# Calculated mean nearest-neighbour distance, density and formation energy for crystals that contain selenium

We calculated the mean nearest-neighbour distance, density and formation energy of 10 crystals that contain selenium with PBE+D3(BJ), using GPAW 26.7.0. The results are shown in the table below. We should keep in mind that the mean atomic mass is not a calculated result. It is simply read off from the formula.

| crystal | mean nearest-neighbour distance (Å) | mean atomic mass (u) | density (g/cm³) | formation energy (eV/atom) |
|---|---|---|---|---|
| ZrHfTe2Se2 (Pm) | 2.7343 | 113.8 | 7.161 | -1.096 |
| Hf3TiTe4Se4 (P3m1) | 2.7218 | 117.5 | 7.649 | -1.040 |
| InSe (R3m) | 2.6553 | 96.9 | 5.544 | -0.487 |
| TiSn2Se6 (C2/m) | 2.6368 | 84.3 | 5.853 | -0.568 |
| SnSeS (Cm) | 2.6275 | 76.6 | 5.295 | -0.458 |
| Ge2Sn2TeSe3S4 (P3m1) | 2.5957 | 73.0 | 5.347 | -0.280 |
| Ti5Te4Se5S (P3m1) | 2.5764 | 78.4 | 5.847 | -0.990 |
| Mo2Se3S (P-6m2) | 2.4950 | 76.8 | 6.694 | -0.759 |
| NbWSe3S (Cm) | 2.4893 | 91.0 | 7.707 | -0.794 |
| HfV4Se5S5 (P3m1) | 2.4429 | 62.5 | 5.590 | -0.902 |

As a rule, crystals with a larger mean nearest-neighbour distance also have a higher mean atomic mass, though the rule does not hold in every case. One exception is given by SnSeS and NbWSe3S, with values of mean nearest-neighbour distance of 2.6275 Å and 2.4893 Å and values of mean atomic mass of 76.6 u and 91.0 u. Here the crystal with the larger mean nearest-neighbour distance, SnSeS, has the lower mean atomic mass. We find another exception in Ge2Sn2TeSe3S4 and Mo2Se3S. Although the mean nearest-neighbour distance is larger for Ge2Sn2TeSe3S4 (2.5957 Å) than for Mo2Se3S (2.4950 Å), the mean atomic mass of Ge2Sn2TeSe3S4, 73.0 u, is lower than that of Mo2Se3S, which is 76.8 u. Among these crystals, the mean nearest-neighbour distance is largest for ZrHfTe2Se2, where it reaches 2.7343 Å. It is smallest for HfV4Se5S5, at 2.4429 Å. Calculations like these cannot show whether all of the crystals can be made, and some of them have so far existed only on paper.